Calculations with PBE in the unnamed plane-wave code gave the gap between filled and empty levels, maximum atomic spin moment, defect formation energy and maximum shift of a host atom of 15 point defects in crystals that contain yttrium, which are collected in the table.

```
crystal      crystal structure                                      defect  gap between filled and empty levels (eV)  max. spin moment of an atom (μB)  defect formation energy (eV)  max. shift of a host atom (Å)
YNiO3                     Pnma   O vacancy (4-fold site), cell of 39 atoms                                     0.000                             1.002                           2.4                            0.1
YAlGa4N6                    Cm  Ga vacancy (site 2 of 2), cell of 35 atoms                                     0.489                             0.503                           7.1                            0.2
LaYTa2O8                    C2           Cu interstitial, cell of 25 atoms                                     0.053                             0.060                           4.2                            0.2
Y2Sc3N5                 I4/mmm  Sc vacancy (site 2 of 2), cell of 49 atoms                                     0.000                             0.139                           8.4                            0.3
LuYAl2O6                  Imm2                Al vacancy, cell of 39 atoms                                     0.000                             0.392                          12.0                            0.3
Y2AlGa2InN6                 P1   Y vacancy (site 1 of 2), cell of 35 atoms                                     0.095                             0.541                           8.5                            0.3
YGa2N3                    P3m1  Ga vacancy (site 1 of 2), cell of 23 atoms                                     0.226                             0.585                           6.4                            0.3
YTaO4                     P2/c                Ta vacancy, cell of 23 atoms                                     0.055                             1.024                          17.2                            0.3
Y2O3                      Ia-3   Y vacancy (site 2 of 2), cell of 39 atoms                                     0.000                             0.255                           4.5                            0.3
YGaIn2O6                    R3  In vacancy (site 1 of 2), cell of 39 atoms                                     0.071                             0.458                           8.1                            0.4
Y2Al2GaInN6                 P1   N vacancy (site 1 of 6), cell of 35 atoms                                     0.198                             0.053                           3.4                            0.4
LaYNb2O8                    C2  Nb vacancy (site 2 of 2), cell of 23 atoms                                     0.000                             0.985                          16.7                            0.5
Y2Si2O7                   C2/m            Y interstitial, cell of 34 atoms                                     0.025                             0.066                           4.0                            0.7
YAlO3                      R32                 Y vacancy, cell of 39 atoms                                     0.057                             0.376                          10.5                            0.8
YScSi2O7                    C2                Si vacancy, cell of 32 atoms                                     0.000                             0.935                          15.0                            0.8
```

Of the crystals listed, 5 contain gallium. Their mean gap between filled and empty levels is 0.216 eV, while that of the others is 0.019 eV. No clear connection between the gap between filled and empty levels and the defect formation energy is apparent in these data.

The defects considered carry no charge, and the pure elements serve as the reference for added or removed atoms.